Using r2SCAN in GPAW, we obtained the lattice parameter a and minimum direct gap of 12 crystals of space group P-4m2 that contain phosphorus. The table shows them.

| crystal | a (Å) | minimum direct gap (eV) |
|---|---|---|
| AlInSbP | 4.25 | 0.571 |
| In2AsP | 4.24 | 0.538 |
| Al2SbP | 4.11 | 0.994 |
| YGaP2 | 4.09 | 0.753 |
| Ga4As3P | 3.98 | 1.252 |
| Al2AsP | 3.95 | 1.826 |
| Ga2AsP | 3.94 | 1.548 |
| GaAlP2 | 3.88 | 2.028 |
| Al4SbP2N | 3.82 | 0.564 |
| InBP2 | 3.58 | 0.702 |
| AlBP2 | 3.49 | 1.046 |
| Al3BP2N2 | 3.33 | 0.829 |

Here, knowing the minimum direct gap says little about the lattice parameter a. The largest lattice parameter a in the table belongs to AlInSbP (4.25 Å). The smallest lattice parameter a belongs to Al3BP2N2 (3.33 Å).

For the 3 crystals that contain boron, the lattice parameter a averages 3.47 Å. The remaining crystals average 4.03 Å. In the series Al2AsP 3.95 Å, Ga2AsP 3.94 Å, In2AsP 4.24 Å, one element moves down its group. The lattice parameter a does not change in one direction. Calculations of this kind cannot confirm that each crystal can be made. Some of them exist only on paper.